For this table I ran PySCF 2.15.1 with WC on 11 crystals of three elements and took their minimum direct gap and effective electron mass from the output. The structures themselves come from an earlier relaxation with PBE. Unlike the other columns, the mean atomic mass needs no calculation. The formula determines it.

| crystal | minimum direct gap (eV) | electron mass (mₑ) | mean atomic mass (u) |
|---|---|---|---|
| TiSiO4 (F-43m) | 4.1 | 3.66 | 23.3 |
| CsSbSe2 (P2/c) | 1.4 | 0.57 | 103.2 |
| SnSiO4 (F-43m) | 2.7 | 0.45 | 35.1 |
| CsKBr2 (R-3m) | 4.1 | 0.38 | 83.0 |
| Al2AsP (R3m) | 2.0 | 0.33 | 40.0 |
| SiSnC2 (P6_3mc) | 2.4 | 0.30 | 42.7 |
| HfPbO3 (cubic perovskite) | 2.3 | 0.26 | 86.7 |
| PbZrO3 (cubic perovskite) | 2.3 | 0.26 | 69.3 |
| SnPbO3 (cubic perovskite) | 1.7 | 0.21 | 74.8 |
| CsSnBr3 (cubic perovskite) | 0.6 | 0.12 | 98.3 |
| BaCd2P2 (P-3m1) | 0.5 | 0.06 | 84.8 |

- Where the minimum direct gap is larger, the effective electron mass is mostly larger as well.
- One case that goes against this is SiSnC2 and CsSbSe2: SiSnC2 has the larger minimum direct gap of the two (2.4 eV against 1.4 eV), yet its effective electron mass of 0.30 mₑ is smaller than the 0.57 mₑ of CsSbSe2.
- I averaged the effective electron mass separately: 1.47 mₑ for the 3 crystals that contain silicon, and 0.27 mₑ for the rest.
- I get the largest effective electron mass for TiSiO4 (3.66 mₑ) and the smallest effective electron mass for BaCd2P2 (0.06 mₑ).